r2SCAN calculations in the unnamed plane-wave code gave the c-axis phonon-limited resistivity at 300 K and Young's modulus listed here for 15 crystals that contain boron.

```
crystal            c-axis phonon-limited resistivity at 300 K (μΩ cm)  Young's modulus (GPa)
TiNbB (P3m1)                                                     94.0                    179
ZrHfSiB (P4/mmm)                                                 12.4                    190
Ti2AlB (P6_3/mmc)                                                96.0                    198
W2SiB (P-6m2)                                                    30.7                    226
HfVB2 (P4/mmm)                                                   10.3                    296
Mo2BAs (P-6m2)                                                   22.3                    337
YB2 (P6/mmm)                                                     15.6                    359
LuB2 (P6/mmm)                                                    10.4                    412
WMoB (P3m1)                                                       8.8                    422
TaB2 (P6/mmm)                                                    11.7                    513
NbB2 (P6/mmm)                                                     9.9                    514
ZrB2 (P6/mmm)                                                     5.9                    541
HfB2 (P6/mmm)                                                     5.7                    572
VB2 (P6/mmm)                                                      6.5                    597
TiB2 (P6/mmm)                                                     8.1                    600
```

A tendency showed between c-axis phonon-limited resistivity at 300 K and Young's modulus: as one rose, the other mostly fell. Against this tendency, W2SiB had a higher c-axis phonon-limited resistivity at 300 K than ZrHfSiB (30.7 μΩ cm and 12.4 μΩ cm) but a higher Young's modulus (226 GPa and 190 GPa). Another exception was found for YB2 and HfVB2. The c-axis phonon-limited resistivity at 300 K of YB2 was higher (15.6 μΩ cm against 10.3 μΩ cm for HfVB2), but its Young's modulus of 359 GPa was higher than the 296 GPa of HfVB2.